This table gives the formation energy, density and lattice parameter a of 9 crystals of space group Pm that contain selenium as calculated with PBE+D3(BJ) in GPAW. No calculation enters the mean atomic mass, which follows from the composition given by each formula.

```
crystal       mean atomic mass (u)  formation energy (eV/atom)  density (g/cm³)  a (Å)
W3MoTe7Se                      135                       −0.16              9.4  6.209
W2Mo2Te3Se4S                   108                       −0.49              8.5  5.759
TaNbW2Se6S2                     98                       −0.78              8.2  5.743
W3SnSe2S6                       85                       −0.55              7.3  5.862
GaSbSe2S                        76                       −0.40              5.2  6.521
Zr2Sn2Se3S5                     68                       −0.96              4.8  5.875
Mo4Se3S5                        65                       −0.89              5.9  5.527
SiSnSe2S2                       61                       −0.44              4.7  5.908
GaAsSe2S2                       61                       −0.19              4.9  5.902
```

The largest lattice parameter a in this set belongs to GaSbSe2S (6.521 Å) and the smallest to Mo4Se3S5 (5.527 Å). Crystals with a higher formation energy tend to have a larger lattice parameter a as well. Compare W2Mo2Te3Se4S with Zr2Sn2Se3S5: although W2Mo2Te3Se4S has the higher formation energy, −0.49 eV/atom as opposed to −0.96 eV/atom, its lattice parameter a (5.759 Å) is smaller than that of Zr2Sn2Se3S5 (5.875 Å).